### Elemental crystals: volume per atom, elastic constant C44 and density

This page collects calculated volume per atom, elastic constant C44 and density for 10 elemental crystals. The calculations used rev-vdW-DF2 in CP2K.

```
crystal   volume per atom (Å³)  C44 (GPa)  density (g/cm³)
Li (bcc)                20.849       11.6              0.6
Rb (bcc)                86.973        2.2              1.6
Al (fcc)                16.578       28.8              2.7
In (bcc)                27.568       10.0              6.9
Mo (bcc)                15.732       99.8             10.1
Ag (bcc)                17.616       61.9             10.2
Ta (bcc)                17.983       72.7             16.7
Au (bcc)                17.638       64.8             18.5
Au (fcc)                17.546       32.9             18.6
Ir (fcc)                14.302      274.9             22.3
```

A larger volume per atom mostly goes with a lower elastic constant C44 here. An example against the trend: Ta has a volume per atom of 17.983 Å³, Al one of 16.578 Å³. The elastic constant C44 of Ta is 72.7 GPa, which is higher than 28.8 GPa for Al. Ir has the highest elastic constant C44 here (274.9 GPa). Rb has the lowest (2.2 GPa).